# Computed shear modulus and band gap of crystals of space group P6_3/mmc

For 6 crystals of space group P6_3/mmc, the shear modulus and band gap given here were computed at the PBE level using SIESTA 5.4.2.

| crystal | shear modulus (GPa) | band gap (eV) |
|---|---|---|
| NbP | 39.67 | 0.000 |
| Mg | 20.09 | 0.000 |
| Na2Te | 4.06 | 0.947 |
| Na2Se | 6.44 | 1.050 |
| Na2S | 11.28 | 1.635 |
| MgO | 54.92 | 3.116 |

Of all entries, MgO shows the highest shear modulus (54.92 GPa). At the other end stands Na2Te, with 4.06 GPa. Comparing the band gap with the shear modulus across the table reveals no consistent pattern. Of the crystals in the table, 3 contain sodium. Their mean shear modulus is 7.26 GPa, while that of the rest is 38.23 GPa. Going down the group, the shear modulus falls with every step (Na2S 11.28 GPa, Na2Se 6.44 GPa, Na2Te 4.06 GPa).

It is known that PBE usually gives band gaps smaller than those measured.